Table of density of states near the Fermi level, mean nearest-neighbour distance and formation energy: crystals that contain cadmium

This table holds the density of states near the Fermi level, mean nearest-neighbour distance and formation energy of 13 crystals that contain cadmium. All values were computed in VASP 6.6.1 at the PBEsol level.

| crystal | structure | DOS within 0.2 eV of the Fermi level (states/eV per atom) | mean nearest-neighbour distance (Å) | formation energy (eV/atom) |
|---|---|---|---|---|
| SrCdFeBi | I4/mmm | 1.10 | 2.9335 | -0.051 |
| BaGa2CdPd | P4/nmm | 0.65 | 2.7893 | -0.513 |
| Mg2CdCu3As4 | P-42m | 0.45 | 2.4961 | -0.051 |
| In2Cd3Pt3 | Pmm2 | 0.33 | 2.8510 | -0.194 |
| LiCdAu6 | P4/mmm | 0.31 | 2.8292 | -0.243 |
| CdSiTeC | P3m1 | 0.28 | 2.1128 | 0.678 |
| Cd3TeSe2 | Immm | 0.26 | 2.8083 | -0.384 |
| Li2Cd2SbN | R3m | 0.20 | 2.3467 | -0.053 |
| CdPbTeSe | Amm2 | 0.12 | 2.8294 | -0.334 |
| HfIn2CdO6 | P-6m2 | 0.11 | 2.0716 | -1.866 |
| BaCd2S3 | Cmmm | 0.11 | 2.6341 | -0.884 |
| KLaCd2O4 | P4/mmm | 0.10 | 2.3219 | -1.737 |
| Zn2CdO3 | I4/mmm | 0.04 | 2.1039 | -1.203 |

Of the crystals in the table, SrCdFeBi has the highest density of states near the Fermi level, 1.10 states/eV per atom, and Zn2CdO3 the lowest, 0.04 states/eV per atom. Crystals with a higher formation energy mostly have a higher density of states near the Fermi level as well, though not in every case. Compare Li2Cd2SbN and BaGa2CdPd: the formation energy is -0.053 eV/atom for Li2Cd2SbN and -0.513 eV/atom for BaGa2CdPd, while the density of states near the Fermi level is 0.20 states/eV per atom and 0.65 states/eV per atom. So here the higher formation energy goes with the lower density of states near the Fermi level. Taking only the 3 crystals that contain oxygen, the mean density of states near the Fermi level comes to 0.08 states/eV per atom, against 0.38 states/eV per atom for the remaining ones.